Data brief: elastic constant C13, longitudinal speed of sound and bulk modulus of crystals of space group P-3m1

Calculations with SevenNet-l3i5 in SevenNet 0.13.0 gave the elastic constant C13, longitudinal speed of sound and bulk modulus of 13 crystals of space group P-3m1, which are listed in the table.

\begin{tabular}{lrrr}
\hline
crystal & C13 (GPa) & longitudinal speed of sound (km/s) & bulk modulus (GPa) \\
\hline
CdCu2SnO4 & 72.7 & 4.62 & 93.9 \\
WMoN2 & 210.6 & 6.25 & 320.9 \\
TaMoC2 & 186.9 & 6.22 & 262.5 \\
HfAl4C4 & 72.5 & 7.99 & 175.2 \\
Sc2GaN3 & 95.3 & 7.62 & 190.6 \\
Ag3Bi2SbTe6 & 38.0 & 3.03 & 47.5 \\
Al3Ni2Rh & 119.2 & 5.70 & 164.7 \\
Cu5AuSn6 & 58.0 & 3.41 & 74.0 \\
MgMn2Te3 & 27.2 & 3.21 & 39.3 \\
CrCoTe2 & 64.2 & 4.03 & 83.1 \\
IrRu & 265.5 & 5.23 & 337.5 \\
FeCo2Si6 & 154.8 & 6.61 & 182.5 \\
ZrCrSb2 & 50.9 & 3.77 & 62.2 \\
\hline
\end{tabular}

- Of all entries, IrRu gave the highest elastic constant C13 (265.5 GPa) and MgMn2Te3 the lowest (27.2 GPa).
- The bulk modulus mostly rose with the elastic constant C13 across the table.
- An exception appeared between CdCu2SnO4 and HfAl4C4. The elastic constant C13 was 72.7 GPa for CdCu2SnO4 and 72.5 GPa for HfAl4C4, but the bulk modulus was 93.9 GPa and 175.2 GPa, so the bulk modulus of CdCu2SnO4 was lower.
- The 3 crystals that contain tellurium had a mean elastic constant C13 of 43.1 GPa. The others had a mean of 128.6 GPa.